Each row holds one of 9 point defects in crystals that contain nitrogen, with its distance to the site's neighbours and change in volume per atom as calculated by PET-OMAD-S in UPET.

| crystal | crystal structure | defect | mean distance to neighbours (Å) | change in volume (%) |
|---|---|---|---|---|
| TaNbN2 | P-6 | 11.1% W | 2.0052 | -0.29 |
| NbN | NiAs type | 5.56% Ta | 2.1810 | -0.01 |
| TaNb2N3 | Amm2 | Hf-doped, cell of 30 atoms | 2.2384 | 0.58 |
| HfTiCN | P4mm | 12.5% Zr | 2.2432 | 0.25 |
| Ti2CN | Pmmn | 12.5% Pb | 2.2909 | 7.91 |
| Hf2CN | P4/mmm | 25% B | 2.2988 | 1.46 |
| ZrHfN2 | P4/mmm | Na-doped, cell of 32 atoms | 2.3236 | 0.21 |
| Sc3InN2 | P6_3/mmc | 6.25% P | 2.3975 | 2.40 |
| Hf3Ti2MoN6 | Pm | 16.7% Cl | 2.5294 | 9.87 |

- As a rule, though not without exceptions, the change in volume per atom is larger where the distance to the site's neighbours is larger.
- Na-doped ZrHfN2 breaks the pattern relative to Hf-doped TaNb2N3. Its distance to the site's neighbours is larger (2.3236 Å against 2.2384 Å), while its change in volume per atom is smaller (0.21 % against 0.58 %).
- The 3 crystals that contain niobium have a mean distance to the site's neighbours of 2.1415 Å. The others average 2.3472 Å.